Using the unnamed code with PBEsol, the distance to the site's neighbours, density of states near the Fermi level, substitution energy and change in volume per atom were calculated for each of 7 nitrogen-doped crystals, and the table records the results.

| crystal | crystal structure | defect | mean distance to neighbours (Å) | DOS within 0.4 eV of the Fermi level (states/eV per atom) | substitution energy (eV) | change in volume (%) |
|---|---|---|---|---|---|---|
| NbS | NiAs type | N-doped, cell of 36 atoms | 2.3214 | 0.609 | 1.00 | -1.44 |
| Sr2RuO4 | I4/mmm | N-doped, cell of 35 atoms | 1.8426 | 0.520 | 4.02 | 0.38 |
| RuO2 | Pa-3 | N-doped, cell of 48 atoms | 1.9163 | 0.561 | 2.52 | 0.10 |
| Hf2TiC3 | I4/mmm | N-doped, cell of 30 atoms | 2.2630 | 0.166 | -2.33 | -0.35 |
| Ta6AlSiC4 | P-6m2 | N-doped, cell of 48 atoms | 2.2140 | 0.331 | -0.66 | -0.12 |
| SiSn | Cm | N-doped, cell of 32 atoms | 2.2218 | 0.185 | 0.00 | -5.32 |
| Si4Ge3Sn4C5 | Pm | N-doped, cell of 32 atoms | 2.1883 | 0.167 | -0.93 | 0.36 |

Crystals with a larger change in volume per atom mostly had a smaller distance to the site's neighbours, though the tendency was not strict. This did not hold for N-doped NbS and N-doped SiSn. Although the change in volume per atom was larger for N-doped NbS (-1.44 %) than for N-doped SiSn (-5.32 %), the distance to the site's neighbours of N-doped NbS (2.3214 Å) was larger than that of N-doped SiSn (2.2218 Å). Reading down the column, we found the largest distance to the site's neighbours for N-doped NbS (2.3214 Å) and the smallest distance to the site's neighbours for N-doped Sr2RuO4 (1.8426 Å).

The defects were neutral, and their energies were for atoms exchanged with the pure elements.